In this section we compare 18 films with (001) faces. With PBEsol in the unnamed code, we calculate their band gap and ionisation energy, which the table lists.

```
crystal         crystal structure                     film  band gap (eV)  ionisation energy (eV)
NaMgF3(001)                  Pnma                   10.7 Å           5.90                     8.0
HfO2(001)                  rutile                    9.6 Å           4.00                     6.1
BaMoO4(001)                I4_1/a                    6.3 Å           3.98                     6.8
ZrO2(001)                    Pnma                   14.5 Å           3.83                     6.2
SiO2(001)                P4_12_12                   15.8 Å           3.79                     8.1
ThGeO4(001)                I4_1/a                    5.7 Å           3.70                     6.6
GdNbO4(001)                I4_1/a                   11.0 Å           3.04                     7.1
TiO2(001)                    Pnma                   18.0 Å           2.68                     6.6
ZrTiO4(001)                  P2/c                   10.2 Å           2.32                     6.1
CaC2(001)                  I4/mmm                    6.3 Å           1.96                     5.8
CuPbAsO4(001)                 P-1                   15.0 Å           1.68                     6.5
CdO(001)                 P4_2/mnm                    3.6 Å           1.36                     6.1
PbTe(001)                       –  10 Å, Pb at the surface           0.76                     4.5
Si(001)                      Cmcm         12.7 Å, H-capped           0.47                     4.4
NiWO4(001)                   P2/c                    9.8 Å           0.36                     6.3
SrCoGe2O6(001)               C2/c                    5.3 Å           0.28                     4.8
RuP4(001)                     P-1                   11.6 Å           0.20                     5.0
Ge(001)                      Cmcm         19.8 Å, H-capped           0.18                     4.1
```

As a rule, the table shows a higher ionisation energy for crystals whose band gap is larger. Compared with TiO2(001), HfO2(001) goes against the trend. It has a larger band gap, 4.00 eV instead of 2.68 eV, and still its ionisation energy of 6.1 eV is lower than the 6.6 eV of TiO2(001). The mean ionisation energy is 6.4 eV for the 12 crystals that contain oxygen, compared with 5.3 eV for the rest of the table.